# Calculated densities of states near the Fermi level of crystals of two elements

We calculated the densities of states near the Fermi level of 15 crystals of two elements with TPSS, using Quantum ESPRESSO 7.5, and collected the results in the table below. Relaxation of the structures was done separately, with r2SCAN. The mean atomic mass comes straight from the formula, not from the calculations.

| crystal | structure | DOS within 0.2 eV of the Fermi level (states/eV per atom) | mean atomic mass (u) |
|---|---|---|---|
| ScBe5 | P6/mmm | 0.28 | 15.0 |
| YB6 | Pm-3m | 0.12 | 22.0 |
| CaSi2 | R-3m | 0.16 | 32.1 |
| CaSi2 | I4_1/amd | 0.26 | 32.1 |
| ZrB2 | P6/mmm | 0.10 | 37.6 |
| Sc2Si | P-62m | 1.27 | 39.3 |
| PdO | zinc blende | 1.64 | 61.2 |
| CdO | rock salt | 0.20 | 64.2 |
| HfB2 | P6/mmm | 0.09 | 66.7 |
| WSi2 | I4/mmm | 0.08 | 80.0 |
| HfB | rock salt | 0.55 | 94.7 |
| WN | WC type | 0.51 | 98.9 |
| LiAu | CsCl type | 0.24 | 102.0 |
| HfS | WC type | 0.07 | 105.3 |
| TaMo3 | Cu3Au type | 1.54 | 117.2 |

The density of states near the Fermi level is highest for PdO (1.64 states/eV per atom) and lowest for HfS (0.07 states/eV per atom). In this set, the mean atomic mass and the density of states near the Fermi level seem to vary independently of each other.